I calculated the minimum direct gap and effective electron mass of 13 crystals of space group Pm with PBEsol in VASP, and the table below lists the results.

| crystal | minimum direct gap (eV) | electron mass (mₑ) |
|---|---|---|
| BaPbC2S2N2Cl2 | 2.9 | 0.796 |
| Cs4ZnHgCl8 | 3.1 | 0.781 |
| Ge2SeSO6 | 2.7 | 0.667 |
| HfSi2SnO8 | 2.3 | 0.475 |
| CdSiH2O4 | 2.6 | 0.331 |
| ZrSn2N4 | 0.8 | 0.240 |
| Sc2GaInN4 | 1.7 | 0.201 |
| ZnGa2In2CdO8 | 0.9 | 0.167 |
| MgZnCd2O4 | 0.5 | 0.136 |
| AlGa4In3N8 | 0.8 | 0.112 |
| GaAlAs2 | 0.9 | 0.083 |
| Al3Ga2InSb6 | 0.6 | 0.040 |
| ZnCd2HgTe4 | 0.3 | 0.035 |

I see the minimum direct gap and the effective electron mass rising together in most cases: a crystal with a larger minimum direct gap usually has a larger effective electron mass. An exception I find is ZnGa2In2CdO8, whose minimum direct gap (0.9 eV) is larger than that of ZrSn2N4 (0.8 eV) while its effective electron mass (0.167 mₑ) is smaller than that of ZrSn2N4 (0.240 mₑ). Of all entries, Cs4ZnHgCl8 comes out with the largest minimum direct gap (3.1 eV), while ZnCd2HgTe4 has the smallest (0.3 eV). Mean minimum direct gap: 0.8 eV over the 3 crystals that contain aluminium, 1.8 eV over the rest.

I cannot tell from these calculations whether every one of these crystals can be made. Some are known only on paper.